# Drude plasma energy, product of resistivity and mean free path, density and volume per atom of crystals with the fcc structure, as calculated

Each row is one of 9 crystals with the fcc structure, and the columns give the Drude plasma energy, product of resistivity and mean free path, density and volume per atom. The numbers are calculated, using optB86b-vdW as implemented in VASP 6.6.1.

| crystal | Drude plasma energy (eV) | resistivity × mean free path (×10⁻¹⁶ Ω m²) | density (g/cm³) | volume per atom (Å³) |
|---|---|---|---|---|
| Ba | 2.91 | 20.2 | 3.894 | 58.554 |
| Ti | 5.96 | 5.3 | 4.708 | 16.884 |
| Hf | 6.52 | 6.0 | 13.551 | 21.872 |
| Li | 6.62 | 9.5 | 0.560 | 20.582 |
| Cu | 9.06 | 6.7 | 9.048 | 11.662 |
| Ag | 9.17 | 8.4 | 10.480 | 17.092 |
| Pb | 9.23 | 8.2 | 11.134 | 30.901 |
| Rh | 10.09 | 3.2 | 12.434 | 13.743 |
| Ir | 10.44 | 3.7 | 22.193 | 14.382 |

- Of all the crystals here, Ba has the largest product of resistivity and mean free path, at 20.2 ×10⁻¹⁶ Ω m², and Rh has the smallest, at 3.2 ×10⁻¹⁶ Ω m².
- If you sort by product of resistivity and mean free path, the density tends to drop as you go along. It is a tendency, not a strict rule.
- Not every pair fits. For Pb the product of resistivity and mean free path is 8.2 ×10⁻¹⁶ Ω m² and for Ti it is 5.3 ×10⁻¹⁶ Ω m², so Pb is ahead there. Its density, however, is higher: 11.134 g/cm³ for Pb, 4.708 g/cm³ for Ti.